Using r2SCAN in the unnamed plane-wave code, we calculate the minimum optical phonon frequency, shear modulus and elastic constant C12 for each of 9 crystals that contain platinum. The table shows the values.

```json
[
  {"crystal": "Cu6PtAs", "structure": "Fm-3m", "min. optical phonon at Γ (cm⁻¹)": 87, "shear modulus (GPa)": 47.6, "C12 (GPa)": 142},
  {"crystal": "Ti2NbPt", "structure": "Heusler", "min. optical phonon at Γ (cm⁻¹)": 166, "shear modulus (GPa)": 65.4, "C12 (GPa)": 124},
  {"crystal": "AlCu2Pt", "structure": "P-3m1", "min. optical phonon at Γ (cm⁻¹)": 72, "shear modulus (GPa)": 68.3, "C12 (GPa)": 131},
  {"crystal": "PtWGe2", "structure": "Heusler", "min. optical phonon at Γ (cm⁻¹)": 121, "shear modulus (GPa)": 69.6, "C12 (GPa)": 123},
  {"crystal": "CoPt7", "structure": "Fm-3m", "min. optical phonon at Γ (cm⁻¹)": 76, "shear modulus (GPa)": 78.6, "C12 (GPa)": 219},
  {"crystal": "Ni3Pt", "structure": "Cu3Au type", "min. optical phonon at Γ (cm⁻¹)": 153, "shear modulus (GPa)": 93.6, "C12 (GPa)": 175},
  {"crystal": "PtRhMo2", "structure": "P4mm", "min. optical phonon at Γ (cm⁻¹)": 74, "shear modulus (GPa)": 95.4, "C12 (GPa)": 98},
  {"crystal": "AlPt3", "structure": "Cu3Au type", "min. optical phonon at Γ (cm⁻¹)": 99, "shear modulus (GPa)": 101.2, "C12 (GPa)": 196},
  {"crystal": "CuPtIrRu", "structure": "P4mm", "min. optical phonon at Γ (cm⁻¹)": 96, "shear modulus (GPa)": 141.2, "C12 (GPa)": 123}
]
```

The minimum optical phonon frequency does not follow the elastic constant C12 in any clear way in this set. We find nearly the same elastic constant C12 for Ti2NbPt and PtWGe2, 124 GPa and 123 GPa, while their values of minimum optical phonon frequency, 166 cm⁻¹ and 121 cm⁻¹, differ clearly.